### Calculated change in volume per atom and maximum gap near the Fermi level for point defects in crystals that contain cadmium

Below you'll find 9 point defects in crystals that contain cadmium with their change in volume per atom and maximum gap near the Fermi level. These are calculated values. The method was PBEsol, run in VASP 6.6.1.

```
crystal,crystal structure,defect,change in volume (%),max. gap near the Fermi level (eV)
CdCu2SiSe4,I-4,"Bi-doped, cell of 32 atoms",2.41,0.494
Zn3CdTe2Se2,Cmm2,"Ga-doped, cell of 32 atoms",-0.29,0.501
AlInCdO4,R3m,"Sn-doped, cell of 28 atoms",3.99,0.712
Zn2CdSeS2,P3m1,"In-doped, cell of 24 atoms",3.67,0.797
Ga2CdO4,spinel,3.12% N,0.20,0.938
Mg2Zn2CdO5,Cm,16.7% Y,3.41,1.075
MgCdSeS,R3m,25% Br,3.87,1.406
Sc2CdO4,R3m,"In-doped, cell of 28 atoms",1.00,2.540
Cs2CdSe2O6,R-3m,"Al-doped, cell of 44 atoms",-1.42,3.584
```

The maximum gap near the Fermi level of Al-doped Cs2CdSe2O6 is the largest here, 3.584 eV. The maximum gap near the Fermi level of Bi-doped CdCu2SiSe4 is the smallest, 0.494 eV. There is no clear link between maximum gap near the Fermi level and change in volume per atom among these crystals. Bi-doped CdCu2SiSe4 and Ga-doped Zn3CdTe2Se2 have nearly the same maximum gap near the Fermi level, 0.494 eV and 0.501 eV. Their change in volume per atom differs clearly, 2.41 % against -0.29 %.